# A table of mean nearest-neighbour distance and energy above the bulk for sheets that contain tellurium

The 8 sheets that contain tellurium in the table were treated with r2SCAN+D3(BJ) in VASP, and their mean nearest-neighbour distance and energy above the bulk are given as calculated.

| crystal | form | mean nearest-neighbour distance (Å) | energy above the bulk (J/m²) |
|---|---|---|---|
| Sb2Te3 | 2 layers | 3.03 | 0.34 |
| MnBi2Te4 | single layer | 2.99 | 0.31 |
| Sb2TeSe2 | 3 layers | 2.90 | 0.38 |
| HgPbTe2 | 3 layers | 2.89 | 0.29 |
| HfTeSe | 5 layers | 2.74 | 0.35 |
| WMoTe2Se2 | single layer | 2.61 | 0.44 |
| Mo3TeSe5 | single layer | 2.55 | 0.43 |
| WTeS | 2 layers | 2.52 | 0.63 |

The energy above the bulk broadly decreases as the mean nearest-neighbour distance increases across the table. One departure from this trend concerns Sb2Te3 and HgPbTe2. Although the mean nearest-neighbour distance of Sb2Te3 is larger (3.03 Å versus 2.89 Å), its energy above the bulk is higher (0.34 J/m² versus 0.29 J/m²). No crystal in the table exceeds WTeS in energy above the bulk, at 0.63 J/m², and none falls below HgPbTe2, at 0.29 J/m².